SevenNet calculations at the SevenNet-l3i5 level supplied the elastic constant C13, shear modulus and elastic constant C11 of the 12 crystals that contain carbon collected here. The mean atomic mass is not a calculated result. It follows directly from the chemical formula.

```
crystal      structure  mean atomic mass (u)  C13 (GPa)  shear modulus (GPa)  C11 (GPa)
VWC               P3m1                    82     218.33                 89.5     364.49
Ta2C         CdI2 type                   125     198.64                 95.6     374.95
NbWC              P3m1                    96     182.58                 72.2     286.02
TiMoC             P3m1                    52     167.95                 82.7     310.26
Nb2WCN2          P-6m2                    68     163.82                 71.7     428.40
HfTi3CN3          P4mm                    47     163.25                149.4     479.78
Ti3Cr3Al2C4      P-3m1                    33     128.24                 76.9     305.04
HfTaNbC3          I4mm                    81     114.45                164.2     491.39
Si4SnC5            R3m                    29      97.18                111.3     376.44
GeSiC2             R3m                    31      77.74                123.3     408.57
SiSnC2             R3m                    43      66.73                 92.0     302.32
GePb2C             R3m                   125      34.23                 10.3      58.54
```

In most rows, elastic constant C11 and shear modulus move together: a higher elastic constant C11 usually comes with a higher shear modulus. One pair that goes against it is Nb2WCN2 and SiSnC2. Although Nb2WCN2 has the higher elastic constant C11, 428.40 GPa compared with 302.32 GPa, its shear modulus of 71.7 GPa is lower than the 92.0 GPa of SiSnC2.

A calculation can describe a crystal without showing that it can be made. Some of the crystals here exist only on paper.